### Computed density and mean nearest-neighbour distance of selected crystals that contain gallium

We computed the density and mean nearest-neighbour distance of 9 crystals that contain gallium with r2SCAN+rVV10+SOC in the unnamed code. The values are listed below.

| crystal | density (g/cm³) | mean nearest-neighbour distance (Å) |
|---|---|---|
| AlGa2N3 (Imm2) | 5.250 | 1.904 |
| GaCuS2 (I-42d) | 4.459 | 2.284 |
| Ga2Cu2TeS3 (C2) | 5.014 | 2.326 |
| GaCuTeS (Cc) | 5.451 | 2.361 |
| GaInP2 (P-4m2) | 4.515 | 2.417 |
| GaInAs2 (P-4m2) | 5.507 | 2.507 |
| GaCuTe2 (I-42d) | 5.988 | 2.576 |
| Ga3InTe4 (P3m1) | 5.478 | 2.615 |
| GaInSb2 (P-4m2) | 5.641 | 2.705 |

Looking down the table, one sees that the density mostly follows the mean nearest-neighbour distance: crystals with a larger mean nearest-neighbour distance usually have a higher density. A comparison of GaInP2 with AlGa2N3 runs against this tendency: GaInP2 has a larger mean nearest-neighbour distance (2.417 Å against 1.904 Å), and yet its density, 4.515 g/cm³, is lower than the 5.250 g/cm³ of AlGa2N3. The series GaInP2 4.515 g/cm³, GaInAs2 5.507 g/cm³, GaInSb2 5.641 g/cm³ differs in a single element, taken from successive rows of one group, and the density grows steadily along it.